Band gap and formation energy in a set of crystals of space group P-4m2

All 11 crystals of space group P-4m2 in the table were run with r2SCAN in GPAW 26.7.0, and the columns give band gap and formation energy.

```
crystal   band gap (eV)  formation energy (eV/atom)
ZrSi3O8            5.21                      -3.006
Si3SnO8            4.34                      -2.486
CsKMgS2            2.51                      -1.031
CdZnS2             1.92                      -0.895
Al2SbAs            1.08                      -0.420
B2SbAs             0.96                       0.158
SnC3               0.41                       1.465
Ge3C               0.00                       0.526
InBSb2             0.00                       0.299
In4SbP2N           0.00                      -0.113
BeSnS2             0.00                      -0.495
```

There is a tendency for formation energy and band gap to move in opposite directions: where the formation energy is higher, the band gap is usually smaller. An exception shows up with B2SbAs, whose formation energy of 0.158 eV/atom is higher than that of BeSnS2 (-0.495 eV/atom). Its band gap, 0.96 eV, is nonetheless larger than the 0.00 eV of BeSnS2.